Data for crystals that contain iron: Fermi velocity and degree of spin polarisation near the Fermi level

I used FLEUR with PBE to calculate the Fermi velocity and degree of spin polarisation near the Fermi level of 17 crystals that contain iron. The table collects the results. The crystal structures come from an earlier relaxation with PBEsol.

| crystal | mean Fermi velocity (×10⁵ m/s) | degree of spin polarisation (%) |
|---|---|---|
| CdFeSO (R3m) | 1.84 | 56.0 |
| FeCo3 (Pmm2) | 2.24 | 52.5 |
| FeCoNi (Imm2) | 2.51 | 67.9 |
| FeCo2Pd (P-6m2) | 2.51 | 67.8 |
| V2MnFe (P4/mmm) | 2.62 | 47.2 |
| FeCoNi (I4mm) | 2.67 | 65.8 |
| Fe2TeO (R-3m) | 2.78 | 48.5 |
| VFe (CsCl type) | 2.85 | 61.6 |
| AlFePtRh (Pmmm) | 2.98 | 67.6 |
| FeCo2 (CdI2 type) | 3.04 | 48.9 |
| FeRh (CsCl type) | 3.12 | 75.4 |
| Fe2CoPd (Cmmm) | 3.14 | 65.0 |
| FeNiPt2 (Pmmm) | 3.18 | 30.9 |
| FeAs (NiAs type) | 3.47 | 31.8 |
| FePd (WC type) | 3.48 | 68.6 |
| FeNi2Au (R-3m) | 3.71 | 63.6 |
| FeW3 (R-3m) | 4.58 | 29.9 |

Of the crystals listed, FeRh has the highest degree of spin polarisation near the Fermi level (75.4 %) and FeW3 the lowest degree of spin polarisation near the Fermi level (29.9 %). In these data the Fermi velocity shows no clear dependence on the degree of spin polarisation near the Fermi level. A mean degree of spin polarisation near the Fermi level of 67.1 % is found for the 3 crystals that contain palladium, against 53.4 % for the remaining ones.